Crystals of space group P4/mmm: elastic constants C33

For 11 crystals of space group P4/mmm I calculated the elastic constants C33 with PET-OMat-S, using UPET 0.3.1, and collected the results in the table below. Unlike the other columns, the mean atomic mass is simply worked out from the formula.

| crystal | mean atomic mass (u) | C33 (GPa) |
|---|---|---|
| Zr2CN | 52.12 | 486 |
| CaSm | 95.22 | 39 |
| Ti2CuRh | 65.55 | 171 |
| NbMo2 | 94.94 | 377 |
| La2NiSiO6 | 46.06 | 322 |
| TiAlPt2 | 116.25 | 253 |
| Ba2CeWS6 | 79.10 | 132 |
| Co2NiPt | 92.91 | 271 |
| NbCo6W | 78.79 | 334 |
| LaHfN2 | 86.35 | 358 |
| MoSeO2 | 51.73 | 196 |

The elastic constant C33 ranges from 39 GPa for CaSm up to 486 GPa for Zr2CN. There is no clear trend linking elastic constant C33 and mean atomic mass among the entries here.